For 10 crystals that contain rubidium, the band gaps were computed at the PBE level with Quantum ESPRESSO 7.5. The results are collected in the table. Structural relaxation was carried out in advance with PBEsol. The column of mean atomic masses is taken from the formulas and does not stem from the calculations.

```
crystal     structure  mean atomic mass (u)  band gap (eV)
RbYTeO           Pmm2                 79.49          0.223
RbLiS          P4/nmm                 41.49          3.004
Rb4Au7Sn2        R-3m                150.62          0.000
Rb2Pd3Se4        Fddd                 89.56          0.898
RbSn2AsBr2      P-6m2                 92.94          0.000
Rb4PdPtC4        C2/m                 69.14          1.341
RbScTiO4         I4mm                 34.61          2.075
RbLi4La        P6/mmm                 42.02          0.000
RbLaTiO4         I4mm                 48.03          2.574
RbYTiO4          I4mm                 40.89          2.502
```

In the series RbScTiO4 2.075 eV, RbYTiO4 2.502 eV, RbLaTiO4 2.574 eV, a single element is replaced by the next one down its group, and the band gap rises at each step. Where the band gap is larger, the mean atomic mass is, as a rule, lower.

This tendency is not followed by Rb2Pd3Se4 and RbLi4La. Although Rb2Pd3Se4 has the larger band gap (0.898 eV against 0.000 eV), its mean atomic mass is higher (89.56 u against 42.02 u). RbLiS and RbScTiO4 also depart from the tendency. Although a larger band gap is found for RbLiS (3.004 eV against 2.075 eV), its mean atomic mass is higher, with 41.49 u against 34.61 u for RbScTiO4.